Calculated minimum direct gap, electron affinity and ionisation energy for single layers

This table collects calculated values for 15 single layers. The properties shown are minimum direct gap, electron affinity and ionisation energy, and every value comes from MS2 calculations in GPAW 26.7.0. Before these calculations, the crystal structures had been relaxed with PBEsol.

```
crystal    minimum direct gap (eV)  electron affinity (eV)  ionisation energy (eV)
ZrSeS                         0.97                   5.196                     6.1
Hf3SnSe7S                     0.97                   5.482                     5.9
TiSe2                         1.06                   5.579                     6.3
Hf4Se3S5                      1.06                   5.118                     6.1
MoTe2                         1.22                   3.792                     5.0
PbSe                          1.29                   3.130                     4.4
Bi2Se3                        1.38                   4.373                     5.7
TiS2                          1.39                   6.017                     7.1
MoSe2                         1.57                   3.885                     5.5
MoS2                          1.79                   4.304                     6.1
WMoS4                         1.84                   4.121                     6.0
GeO                           2.43                   3.465                     5.9
SnBr2                         2.86                   4.095                     6.5
MgZnCl4                       5.51                   2.602                     8.1
MgBr2                         5.80                   1.863                     7.7
```

If we pick out the 7 crystals that contain selenium, their mean minimum direct gap comes to 1.19 eV. The others have a mean minimum direct gap of 2.85 eV. As a rule, crystals with a larger minimum direct gap have a smaller electron affinity, though the rule does not hold in every case. WMoS4 does not follow this pattern. Its minimum direct gap of 1.84 eV is larger than the 1.29 eV of PbSe, yet its electron affinity, 4.121 eV, is larger than that of PbSe (3.130 eV). A second exception appears when we compare TiS2 with Hf4Se3S5. The minimum direct gap of TiS2 is 1.39 eV, against 1.06 eV for Hf4Se3S5, yet its electron affinity of 6.017 eV is larger than the 5.118 eV of Hf4Se3S5.